The following table contains calculated values: the band gap, minimum optical phonon frequency and refractive index of 8 crystals that contain oxygen, obtained with PBEsol in the unnamed code. The mean atomic mass is included for reference. It is derived from the formula, not from the calculations.

```
crystal    structure  band gap (eV)  min. optical phonon at Γ (cm⁻¹)  mean atomic mass (u)  long-wavelength refractive index
TaNbH2O6         R-3           2.11                            −1417                 37.19                              2.70
Sr2ZrTiO6       I4/m           2.71                              −35                 41.03                              2.32
CrPb2O5         C2/m           1.60                               32                 68.30                              2.34
CaZnSi2O6       C2/c           4.15                              104                 25.76                              1.82
Ga2O3           C2/m           2.22                              106                 37.49                              2.04
LaYV2O8          I-4           2.81                              115                 38.14                              2.24
GaPO4            I-4           4.79                              132                 27.45                              1.58
AlHO2         Pmn2_1           5.97                              275                 15.00                              1.80
```

The minimum optical phonon frequency ranges from −1417 cm⁻¹ for TaNbH2O6 to 275 cm⁻¹ for AlHO2. On the whole, the crystals with the higher refractive index are those with the lower minimum optical phonon frequency. Compare LaYV2O8 with CaZnSi2O6. The refractive index is higher for LaYV2O8 (2.24, against 1.82), while the minimum optical phonon frequency of LaYV2O8 is higher (115 cm⁻¹, against 104 cm⁻¹).

A negative number in this phonon table stands for an imaginary frequency. It indicates that the crystal is not stable in the structure considered.